Selected crystals that contain strontium: calculated formation energy, elastic constant C12 and elastic constant C11

This table contains calculated formation energy, elastic constant C12 and elastic constant C11 for 14 crystals that contain strontium. Method: PBEsol. Code: SIESTA.

```
crystal           structure  formation energy (eV/atom)  C12 (GPa)  C11 (GPa)
SrGe2PbO6             Fm-3m                     -1.8935        108     290.83
SrZrO3     cubic perovskite                     -3.4381         78     352.49
Sr5AlCd4             P4/mmm                     -0.2649         33      44.88
Sr2Y2P2C              P-6m2                     -0.5940         61      92.59
SrSi2                P4_132                     -0.4682         50      78.68
BaSrZr2O6             Fm-3m                     -3.5055         76     333.85
SrAg2Se2              P-3m1                     -0.9226         44      87.58
Ba2SrO3               P-3m1                     -2.8380         50     140.47
Sr2LaTaO6               R-3                     -3.2909        117     236.57
SrAg2S2               P-3m1                     -0.9957         47     107.63
Sr3Te2Se              P-6m2                     -1.8714         30      63.74
SrSi2                  R-3m                     -0.4123         37     117.70
SrZrO3               P4/mbm                     -3.5122         89     243.20
SrZr2PbO6             Fm-3m                     -3.0422         85     335.21
```

Of the crystals listed, SrZrO3 (cubic perovskite) has the highest elastic constant C11 (352.49 GPa) and Sr5AlCd4 the lowest (44.88 GPa). The table shows a broad inverse relation between elastic constant C11 and formation energy: a higher elastic constant C11 usually accompanies a lower formation energy. An exception is SrSi2 (R-3m): its elastic constant C11 is higher than that of Sr3Te2Se (117.70 GPa against 63.74 GPa), yet its formation energy is higher (-0.4123 eV/atom against -1.8714 eV/atom). Comparison of SrZr2PbO6 with SrZrO3 (P4/mbm) gives a further exception. For elastic constant C11, SrZr2PbO6 gives 335.21 GPa and SrZrO3 (P4/mbm) gives 243.20 GPa, so SrZr2PbO6 has the higher elastic constant C11. For formation energy, SrZr2PbO6 gives -3.0422 eV/atom and SrZrO3 (P4/mbm) gives -3.5122 eV/atom, so the formation energy of SrZr2PbO6 is higher. Averaged over the 7 crystals that contain oxygen, the elastic constant C11 is 276.09 GPa. The average over the others is 84.69 GPa.